Using VASP 6.6.1 with rev-vdW-DF2, we calculated the effective hole mass, minimum direct gap and volume per atom for 9 crystals that contain aluminium. The table shows what came out.

| crystal | structure | hole mass (mₑ) | minimum direct gap (eV) | volume per atom (Å³) |
|---|---|---|---|---|
| Al4B4PN7 | Pmm2 | 1.056 | 1.64 | 12.2 |
| AlGa2BN4 | P3m1 | 0.834 | 2.52 | 9.3 |
| AlN | wurtzite | 0.697 | 4.19 | 10.5 |
| AlB3PN3 | P-6m2 | 0.551 | 0.39 | 13.1 |
| AlSnTe3 | P-31m | 0.475 | 0.57 | 32.4 |
| Al2B3PN4 | Cm | 0.406 | 1.23 | 11.1 |
| AlB3P2N2 | Pmm2 | 0.373 | 1.30 | 13.0 |
| AlB5As6 | Pm | 0.275 | 0.66 | 15.4 |
| AlB5P3N3 | P-6m2 | 0.203 | 0.60 | 12.9 |

The largest volume per atom belongs to AlSnTe3 (32.4 Å³). The smallest volume per atom belongs to AlGa2BN4 (9.3 Å³). Crystals with a larger minimum direct gap mostly have a smaller volume per atom. Not every pair fits. Al4B4PN7 has a minimum direct gap of 1.64 eV and Al2B3PN4 one of 1.23 eV, so the minimum direct gap of Al4B4PN7 is larger, but the volume per atom of Al4B4PN7 is larger: 12.2 Å³, compared with 11.1 Å³ for Al2B3PN4.